**Films that contain platinum: calculated ionisation energy and minimum direct gap**

For 8 films that contain platinum, the table reports the ionisation energy and minimum direct gap. All entries come from PBE calculations that we run in GPAW. A preceding relaxation with PBEsol provides the crystal structures used here.

```
crystal         crystal structure    film  ionisation energy (eV)  minimum direct gap (eV)
PdPtSe4(010)               P2_1/c  11.8 Å                     4.5                     0.42
PtS(101)                 P4_2/mmc   9.0 Å                     5.3                     0.57
Cs2PtC2(11-20)              P-3m1  11.2 Å                     2.0                     1.13
PtI2(010)                  P2_1/c  12.8 Å                     5.5                     0.55
Rb4PdPtC4(010)               C2/m  10.7 Å                     1.9                     0.52
PtTeSe(11-20)                P3m1   3.9 Å                     4.2                     0.85
PtSnS4(110)                  Imma   7.6 Å                     5.7                     0.53
Mg2Pt3O8(0001)               R-3m   9.7 Å                     7.3                     1.77
```

Across the table, the minimum direct gap gives no clear indication of the ionisation energy. Of all entries, Mg2Pt3O8(0001) shows the largest minimum direct gap, at 1.77 eV, while PdPtSe4(010) shows the smallest minimum direct gap, at 0.42 eV.